Crystals of four elements: calculated density, transverse speed of sound, Young's modulus and Poisson's ratio

The table below lists the density, transverse speed of sound, Young's modulus and Poisson's ratio of 12 crystals of four elements. I calculated all values with MACE-MPA-0 in MACE 0.3.16.

```
crystal      structure  density (g/cm³)  transverse speed of sound (km/s)  Young's modulus (GPa)  Poisson's ratio
Mg2Zn9SnO12       P31m            5.094                               2.2                  68.68           0.3985
Na2GaInS4          I-4            2.920                               2.0                  32.69           0.3356
ScNbGe2O8          I-4            5.470                               3.6                 192.00           0.3355
BaCaNb2O6       P4/mmm            5.564                               3.4                 169.20           0.3341
AlIn4Sb2As3        R3m            5.110                               2.0                  52.99           0.3171
HfTi2NbN4         Pmm2            8.364                               3.7                 304.55           0.3022
MnFe2Ni7Pd2       Pmm2            9.018                               3.1                 231.20           0.2920
Sr3CaZn2N4        Amm2            4.350                               2.8                  86.32           0.2857
Ti4Ni3IrSi4         Pm            6.824                               3.5                 218.70           0.2820
Sr2ZrHfP4          P-1            5.134                               3.1                 121.78           0.2419
BaSrGe2O6        Fm-3m            6.431                               4.2                 271.95           0.2209
Ca6SiBiN2        Fm-3m            3.538                               3.1                  80.80           0.2106
```

A higher Young's modulus usually goes with a higher density here. The tendency does not hold for Sr3CaZn2N4 and AlIn4Sb2As3. The Young's modulus of Sr3CaZn2N4 is 86.32 GPa and that of AlIn4Sb2As3 is 52.99 GPa, but the density of Sr3CaZn2N4, 4.350 g/cm³, is lower than the 5.110 g/cm³ of AlIn4Sb2As3. I find the highest density for MnFe2Ni7Pd2, 9.018 g/cm³, and the lowest for Na2GaInS4, 2.920 g/cm³. Of the crystals in the table, 3 contain calcium. Their mean density is 4.484 g/cm³, while the others average 6.041 g/cm³.